Calculated values of maximum atomic spin moment and formation energy for crystals that contain iron

We calculated the maximum atomic spin moment and formation energy of 15 crystals that contain iron with PBEsol, using Quantum ESPRESSO 7.5, and collect the results in the table below. The column for the mean atomic mass contains values derived from the chemical formulae, not from the calculations.

| crystal | mean atomic mass (u) | max. spin moment of an atom (μB) | formation energy (eV/atom) |
|---|---|---|---|
| Fe2P2O7 (C2/m) | 26 | 3.4 | −1.8075 |
| Fe3Ni6Si2Ge (P-3m1) | 54 | 2.7 | −0.2654 |
| MnFe2Ni (P2/m) | 56 | 1.9 | 0.0795 |
| Na4ZnCdFe2As4 (I-42m) | 57 | 2.8 | −0.1958 |
| Mn2Fe3Co3 (Pmmm) | 57 | 2.6 | 0.0717 |
| Fe2Ni (I4/mmm) | 57 | 2.5 | −0.0082 |
| Fe3CoNi (Fmm2) | 57 | 2.6 | 0.0086 |
| FeCo2 (C2/m) | 58 | 2.5 | 0.0365 |
| MnFe2Ni9 (Cmmm) | 58 | 3.1 | −0.0958 |
| FeRuBi2O6 (C2/m) | 67 | 3.0 | −0.9953 |
| Cr3Fe3Sn2 (Amm2) | 70 | 2.1 | 0.1709 |
| Fe9CoPt2 (C2/m) | 79 | 2.7 | −0.0301 |
| Cs4LiFeBr8 (P4/mmm) | 88 | 2.6 | −1.4164 |
| MnFeNiPt (P2/m) | 91 | 2.6 | 0.0004 |
| Mn2Fe2Co3Pt7 (P4mm) | 126 | 3.6 | −0.1503 |

In general, the formation energy decreases as the maximum atomic spin moment increases, so that a larger maximum atomic spin moment mostly goes with a lower formation energy. This trend is not without exceptions. MnFe2Ni9 has a larger maximum atomic spin moment than Cs4LiFeBr8 (3.1 μB against 2.6 μB), yet its formation energy is higher (−0.0958 eV/atom against −1.4164 eV/atom). A further exception concerns Mn2Fe3Co3 and Fe2Ni: Mn2Fe3Co3 has the larger maximum atomic spin moment (2.6 μB against 2.5 μB), yet its formation energy of 0.0717 eV/atom is higher than the −0.0082 eV/atom found for Fe2Ni. The maximum atomic spin moment ranges from 1.9 μB for MnFe2Ni to 3.6 μB for Mn2Fe2Co3Pt7. The calculations leave open whether all of the crystals considered can be made, as some of them exist only on paper.